**Volume per atom, elastic constant C44, elastic constant C33 and Young's modulus of crystals that contain strontium**

Each of the 9 crystals that contain strontium below appears with its volume per atom, elastic constant C44, elastic constant C33 and Young's modulus. The values come from calculations with rigid-ion Morse in LAMMPS.

| crystal | structure | volume per atom (Å³) | C44 (GPa) | C33 (GPa) | Young's modulus (GPa) |
|---|---|---|---|---|---|
| SrO | NiAs type | 17.17 | 38.2 | 182.0 | 97.4 |
| BaSr2Sn3O9 | P-3m1 | 13.66 | 92.2 | 275.7 | 230.6 |
| Sr3TiSnO7 | I4mm | 13.79 | 57.4 | 220.9 | 172.9 |
| SrCaSn2O6 | P4/mmm | 13.20 | 83.1 | 300.2 | 231.9 |
| BaSrTiO4 | I4mm | 14.61 | 36.5 | 181.5 | 128.3 |
| Sr3ZrTi2O9 | P-3m1 | 12.80 | 88.1 | 307.3 | 234.7 |
| Ba2SrO3 | P-3m1 | 19.45 | 49.2 | 91.3 | 83.0 |
| SrTiFe2O6 | R3 | 11.39 | 69.4 | 263.4 | 197.1 |
| BaSr2Ti3O9 | P-3m1 | 12.33 | 80.1 | 334.9 | 234.1 |

The table shows a tendency for the elastic constant C33 to increase along with the Young's modulus. BaSrTiO4 and SrO run against this trend: BaSrTiO4 has the higher Young's modulus (128.3 GPa against 97.4 GPa), yet its elastic constant C33 is lower, 181.5 GPa against 182.0 GPa. Sr3ZrTi2O9 has the highest Young's modulus in the table, 234.7 GPa, and Ba2SrO3 the lowest, 83.0 GPa.